SevenNet was used with SevenNet-l3i5 to calculate the maximum shift of a host atom, outward shift of the neighbours and defect formation energy of the 12 point defects in crystals that contain molybdenum tabulated below.

```
crystal	crystal structure	defect	max. shift of a host atom (Å)	mean outward shift of neighbours (Å)	defect formation energy (eV)
MoB2	R-3m	Mo vacancy, cell of 23 atoms	0.16	-0.023	3.355
ZrMoN2	P-6m2	Zr vacancy, cell of 31 atoms	0.20	-0.020	2.752
MoP	WC type	P vacancy, cell of 35 atoms	0.05	-0.005	2.301
Fe3Mo3N	Fd-3m	Fe vacancy (6-fold site), cell of 27 atoms	0.11	-0.101	2.067
W2MoSi6	C222	W vacancy, cell of 35 atoms	0.08	-0.013	2.034
W2Mo3N5	P-6m2	N vacancy (next to 6 Mo), cell of 39 atoms	0.19	-0.058	1.516
TaCo6Mo	P-6m2	Co vacancy (site 2 of 2), cell of 23 atoms	0.15	-0.032	1.505
MoAs	P6_3/mmc	As vacancy, cell of 31 atoms	0.45	-0.279	1.288
WMoSi4	Cmmm	W-on-Mo antisite, cell of 36 atoms	0.01	0.010	0.498
TaMo3N4	P-6m2	Mo-on-Ta antisite, cell of 32 atoms	0.10	0.000	0.416
AlGaMo6	Pm-3	Al-on-Ga antisite, cell of 32 atoms	0.00	-0.002	-0.268
TaMo3	R-3m	Ta-on-Mo antisite, cell of 32 atoms	0.03	0.025	-0.432
```

At 0.45 Å, the maximum shift of a host atom of the As vacancy in MoAs is the largest in the table, whereas that of the Al-on-Ga antisite in AlGaMo6, at 0.00 Å, is the smallest. Crystals with a larger outward shift of the neighbours generally have a smaller maximum shift of a host atom, although the pattern is not without exceptions. One counter-example is the Zr vacancy in ZrMoN2, whose outward shift of the neighbours of -0.020 Å is larger than the -0.101 Å of the Fe vacancy in Fe3Mo3N. Even so, its maximum shift of a host atom is larger, at 0.20 Å compared with 0.11 Å.

The pure elements serve as the source and sink of exchanged atoms, and all defects are neutral.